### Calculated density, formation energy and mean nearest-neighbour distance of crystals that contain niobium

For 17 crystals that contain niobium we have calculated the density, formation energy and mean nearest-neighbour distance with PET-OMat-S, using UPET 0.3.1, and the results are collected in the following table. The mean atomic mass in the table is not a result of the calculations. It follows directly from the formula.

| crystal | density (g/cm³) | formation energy (eV/atom) | mean nearest-neighbour distance (Å) | mean atomic mass (u) |
|---|---|---|---|---|
| ScNbSi4 (I4/mmm) | 3.917 | -0.1923 | 2.6210 | 41.7 |
| NbV2N3 (P-62m) | 6.389 | -1.0170 | 1.9751 | 39.5 |
| NbNiSi (half-Heusler) | 6.534 | -0.3828 | 2.4569 | 59.9 |
| Nb3Cr2N5 (C2/m) | 7.385 | -0.7327 | 2.0980 | 45.3 |
| Nb3VN4 (Pmm2) | 7.707 | -1.0376 | 2.1662 | 48.2 |
| HfTi2Nb3C6 (C2/m) | 7.707 | -0.7414 | 2.2000 | 52.1 |
| Nb2Ge (CdI2 type) | 7.739 | -0.0047 | 2.6675 | 86.1 |
| NbGe2Pb2C (P3m1) | 7.808 | 0.6741 | 2.4996 | 110.8 |
| Nb2W2As3P5 (Cm) | 7.819 | -0.3977 | 2.5003 | 77.8 |
| ZrNb2MoN4 (P3m1) | 7.966 | -0.9017 | 2.2349 | 53.6 |
| NbMoAs4 (C2/m) | 8.087 | -0.1659 | 2.7523 | 81.4 |
| HfTiNb2Ge8 (C222) | 8.195 | -0.3931 | 2.6631 | 82.8 |
| HfNb4C3 (P6_3/mmc) | 8.739 | -0.4546 | 2.3304 | 73.3 |
| NbCo2ReP2 (Pmn2_1) | 10.255 | -0.6230 | 2.2714 | 76.5 |
| HfNbCN (R3m) | 10.588 | -1.1322 | 2.2494 | 74.4 |
| TaNbRh6 (P4/mmm) | 12.518 | -0.5572 | 2.7516 | 111.4 |
| NbW (CsCl type) | 13.420 | -0.0131 | 2.8123 | 138.4 |

Of all the crystals in the table, NbW has the largest mean nearest-neighbour distance, 2.8123 Å, and NbV2N3 the smallest, 1.9751 Å. Crystals with a higher mean atomic mass tend to have a larger mean nearest-neighbour distance as well, though the rule is not without exceptions. One departure from the rule is found in HfNbCN, whose mean atomic mass of 74.4 u is higher than the 41.7 u of ScNbSi4, while its mean nearest-neighbour distance of 2.2494 Å is smaller than the 2.6210 Å of ScNbSi4. These calculations do not tell us whether every crystal listed can be made. Some of them have so far existed only on paper.